The values of band gap, maximum zone-centre phonon frequency without LO shift and minimum optical phonon frequency shown here for 8 crystals of space group P-3m1 that contain oxygen were obtained from calculations with r2SCAN, run in VASP 6.6.1.

```
crystal,band gap (eV),"max. phonon at Γ, no LO shift (cm⁻¹)",min. optical phonon at Γ (cm⁻¹)
YScAl2O6,4.66,838.3,127
Gd2O3,4.14,474.7,104
La2O3,4.24,442.5,103
MgCd2O3,1.19,522.2,98
Sc2GaInO6,2.70,668.1,83
BaSr2O3,3.17,432.4,68
GaInAg2O4,0.82,669.0,13
Ga2O3,2.96,568.3,-79
```

The band gap ranges from 0.82 eV for GaInAg2O4 to 4.66 eV for YScAl2O6. Crystals with a higher minimum optical phonon frequency tend to have a larger band gap as well, though not in every case. The comparison of MgCd2O3 with BaSr2O3 runs against the tendency: the minimum optical phonon frequency of MgCd2O3 is higher (98 cm⁻¹ against 68 cm⁻¹), whereas its band gap is smaller (1.19 eV against 3.17 eV).

A negative entry in the phonon frequency table marks an imaginary mode. Where such a mode appears, the structure is not stable in this form.